# Computed values for crystals of two elements: Fermi velocity, formation energy and density of states near the Fermi level

Calculations with WC in GPAW 26.7.0 give the Fermi velocity, formation energy and density of states near the Fermi level for each of the 16 crystals of two elements in the table.

| crystal | structure | mean Fermi velocity (×10⁵ m/s) | formation energy (eV/atom) | DOS within 0.2 eV of the Fermi level (states/eV per atom) |
|---|---|---|---|---|
| MgB2 | P6/mmm | 8.374 | -0.14 | 0.233 |
| Sn2C | antifluorite | 7.544 | 1.33 | 0.283 |
| Na3Au | Fm-3m | 8.009 | -0.15 | 0.286 |
| TaC | rock salt | 9.525 | -0.68 | 0.317 |
| Hg2C | antifluorite | 4.654 | 1.51 | 0.322 |
| YB2 | P6/mmm | 6.007 | -0.63 | 0.328 |
| GeC | rock salt | 6.947 | 1.15 | 0.422 |
| AuSn | P4/mmm | 11.837 | -0.07 | 0.433 |
| AuSn | Cmmm | 11.728 | -0.07 | 0.440 |
| WS3 | ReO3 type | 5.444 | -0.05 | 0.633 |
| ZrHg3 | Cu3Au type | 3.791 | -0.20 | 0.850 |
| YHg | R-3m | 4.974 | -0.44 | 0.869 |
| VN | zinc blende | 2.347 | -0.91 | 1.076 |
| TaSn | zinc blende | 2.900 | 1.61 | 1.139 |
| NiRu | CsCl type | 4.186 | 0.28 | 1.146 |
| YHg | rock salt | 3.893 | -0.34 | 1.275 |

The Fermi velocity ranges from 2.347 ×10⁵ m/s for VN to 11.837 ×10⁵ m/s for AuSn (P4/mmm). There is a general trend in the table. When the density of states near the Fermi level is higher, the Fermi velocity is in most cases lower. Compare AuSn (P4/mmm) with Sn2C: the density of states near the Fermi level is higher for AuSn (P4/mmm) (0.433 states/eV per atom) than for Sn2C (0.283 states/eV per atom), while the Fermi velocity of AuSn (P4/mmm) (11.837 ×10⁵ m/s) is higher than that of Sn2C (7.544 ×10⁵ m/s). This is an exception to the tendency. TaC and Hg2C almost share a density of states near the Fermi level (0.317 states/eV per atom, 0.322 states/eV per atom), while their Fermi velocity values, 9.525 ×10⁵ m/s and 4.654 ×10⁵ m/s, lie clearly apart. Among the crystals, 3 contain gold. Their mean Fermi velocity is 10.525 ×10⁵ m/s, while the other crystals have a mean of 5.430 ×10⁵ m/s.